Computed work function, net spin moment per atom and density of states near the Fermi level for films that contain manganese

Listed below are the work function, net spin moment per atom and density of states near the Fermi level of 10 films that contain manganese. All values are calculated, with WC as the method and SIESTA as the program. Structural relaxation had been carried out in advance with PBEsol, and the resulting geometries were used as given.

| crystal | crystal structure | film | work function (eV) | net moment per atom (μB) | DOS within 0.2 eV of the Fermi level (states/eV per atom) |
|---|---|---|---|---|---|
| LaMnRuSi2(100) | I-4m2 | 8.1 Å | 3.61 | 0.5 | 0.62 |
| MnCu2Sn(001) | Cmcm | 8.6 Å | 4.31 | 1.0 | 0.46 |
| Mn2Co3Ni3(111) | – | 8 Å, Co at the surface | 4.93 | 1.6 | 1.22 |
| Mn2BiAs(11-20) | P-6m2 | 3.8 Å | 4.31 | 1.6 | 0.63 |
| MnZnO2(11-20) | P-6m2 | 3.6 Å | 3.19 | 1.2 | 0.15 |
| MnNi(110) | CsCl type | 16.3 Å | 4.49 | 2.2 | 0.65 |
| MnGaNi2(100) | I4/mmm | 3.7 Å | 4.19 | 1.1 | 0.59 |
| Mn2Ni3Pd3(111) | – | 8 Å, Pd at the surface | 5.16 | 1.2 | 1.04 |
| MnNi3(111) | – | 8 Å, Ni at the surface | 4.80 | 1.3 | 1.13 |
| Mn3Ge(111) | Cu3Au type | 6.2 Å | 4.45 | 1.4 | 1.32 |

In general, the larger the work function, the higher the density of states near the Fermi level, with some exceptions. The comparison of Mn2Ni3Pd3(111) with Mn3Ge(111) runs against this tendency. Although the work function of Mn2Ni3Pd3(111) is larger, at 5.16 eV compared with 4.45 eV, its density of states near the Fermi level of 1.04 states/eV per atom is lower than the 1.32 states/eV per atom of Mn3Ge(111).

Among all entries, the work function is largest for Mn2Ni3Pd3(111), with 5.16 eV, and smallest for MnZnO2(11-20), with 3.19 eV. MnNi(110) and Mn3Ge(111) show that a similar work function need not imply a similar density of states near the Fermi level: their work functions are 4.49 eV and 4.45 eV, their densities of states near the Fermi level 0.65 states/eV per atom and 1.32 states/eV per atom.